The band gap, electron affinity and ionisation energy of 8 films that contain silicon, calculated at the r2SCAN level with VASP, are listed in the table. All calculations were carried out on structures previously relaxed with PBEsol.

| crystal | crystal structure | film | band gap (eV) | electron affinity (eV) | ionisation energy (eV) |
|---|---|---|---|---|---|
| SiO2(001) | – | 9 Å, O at the surface | 4.2 | 4.2 | 8.41 |
| SiC(10-10) | P6_3mc | 5.3 Å, H-capped | 3.6 | 1.7 | 5.31 |
| SiGeO4(001) | P2_1/c | 9.3 Å | 3.3 | 4.3 | 7.56 |
| LaNbSi2O8(100) | I-4m2 | 10.3 Å | 2.8 | 4.5 | 7.24 |
| SiGe(110) | zinc blende | 3.9 Å, H-capped | 2.4 | 2.7 | 5.17 |
| SnSiO4(100) | Pmn2_1 | 8.9 Å | 1.0 | 5.7 | 6.68 |
| Si2Sn(010) | Imm2 | 12.3 Å, H-capped | 0.8 | 3.8 | 4.60 |
| NaAlSi(100) | P4/nmm | 12.3 Å | 0.2 | 3.3 | 3.44 |

As a general tendency, crystals whose ionisation energy is higher also have a larger band gap. An exception is provided by LaNbSi2O8(100) and SiC(10-10): LaNbSi2O8(100) has the higher ionisation energy (7.24 eV against 5.31 eV), yet its band gap is smaller (2.8 eV against 3.6 eV). The largest band gap is found for SiO2(001) (4.2 eV), the smallest for NaAlSi(100) (0.2 eV).